## Table of formation energy and maximum zone-centre phonon frequency without LO shift, crystals that contain titanium

The table lists formation energy and maximum zone-centre phonon frequency without LO shift for 15 crystals that contain titanium, calculated with MACE-MPA-0 in MACE.

| crystal | structure | formation energy (eV/atom) | max. phonon at Γ, no LO shift (cm⁻¹) |
|---|---|---|---|
| Ti2ZnCuO6 | R3 | -2.3018 | 759.5 |
| TiMo3N4 | P-6m2 | -0.6837 | 591.4 |
| TiAlCoCu | Pmmm | -0.3437 | 335.9 |
| La2TiPtS6 | Fm-3m | -1.1498 | 426.6 |
| TiCrC2 | R-3m | -0.4681 | 614.4 |
| Zr2TiTa5Si4 | Cmm2 | -0.6176 | 335.6 |
| Mg2TiO4 | P-3m1 | -2.9359 | 738.0 |
| HfTiPb2O6 | I4/m | -2.5787 | 763.4 |
| ZrTi2Pb3O9 | Cmmm | -2.4664 | 797.0 |
| Ti3NiPd2Ge3 | Amm2 | -0.6719 | 255.4 |
| TiNi3 | Cu3Au type | -0.4608 | 267.1 |
| SrHfTiPbO6 | F-43m | -2.9956 | 795.9 |
| Zr2TiNb2N5 | R-3m | -1.4316 | 484.6 |
| Ti2GaAgO6 | P4/mmm | -1.9665 | 778.4 |
| SrTi3O6 | P4/mmm | -2.8320 | 721.6 |

As a rule, the maximum zone-centre phonon frequency without LO shift is lower in crystals whose formation energy is higher. Ti2GaAgO6 and SrTi3O6 break the pattern. Formation energy: -1.9665 eV/atom for Ti2GaAgO6, -2.8320 eV/atom for SrTi3O6. Maximum zone-centre phonon frequency without LO shift: 778.4 cm⁻¹ for Ti2GaAgO6, 721.6 cm⁻¹ for SrTi3O6, so the maximum zone-centre phonon frequency without LO shift of Ti2GaAgO6 is higher. Of all entries, ZrTi2Pb3O9 shows the highest maximum zone-centre phonon frequency without LO shift (797.0 cm⁻¹) and Ti3NiPd2Ge3 the lowest (255.4 cm⁻¹). Averaged over the 7 crystals that contain oxygen, maximum zone-centre phonon frequency without LO shift is 764.8 cm⁻¹. Over the remaining crystals it is 413.9 cm⁻¹. Similar formation energy does not mean similar maximum zone-centre phonon frequency without LO shift. TiCrC2: -0.4681 eV/atom, 614.4 cm⁻¹. TiNi3: -0.4608 eV/atom, 267.1 cm⁻¹.